**Calculated lattice parameter a and density of crystals of space group Pmmm**

The table lists the lattice parameter a and density of 10 crystals of space group Pmmm, calculated with vdW-DF-cx in SIESTA. The mean atomic mass column derives from the formula of each crystal, not from the calculations.

| crystal | a (Å) | density (g/cm³) | mean atomic mass (u) |
|---|---|---|---|
| LiYAgP2 | 3.8427 | 5.1 | 53 |
| BaSrHfTiO6 | 4.0635 | 6.9 | 55 |
| Hf2TaNbSi4 | 3.7056 | 9.4 | 93 |
| FeCoNiPd | 3.5730 | 9.8 | 70 |
| InCuAgRu | 3.7974 | 10.3 | 97 |
| Mn2NiPt | 2.8906 | 11.3 | 91 |
| InCuAgPt | 3.9036 | 12.5 | 120 |
| NiPtMo2 | 2.6667 | 13.2 | 111 |
| CoNiPdPt | 3.6058 | 13.5 | 105 |
| TaNbW2 | 3.2139 | 16.0 | 160 |

- The density ranges from 5.1 g/cm³ for LiYAgP2 to 16.0 g/cm³ for TaNbW2.
- Where the mean atomic mass is higher, the density is mostly higher too.
- The tendency does not hold between InCuAgPt and CoNiPdPt: the mean atomic mass is 120 u for InCuAgPt and 105 u for CoNiPdPt, but the density is 12.5 g/cm³ for InCuAgPt and 13.5 g/cm³ for CoNiPdPt, so InCuAgPt has the lower density.
- The heavier atoms of InCuAgPt would on their own raise the density, but the volume per atom of InCuAgPt, 16.0 Å³, exceeds that of CoNiPdPt, 12.9 Å³, by enough to make InCuAgPt the less dense crystal.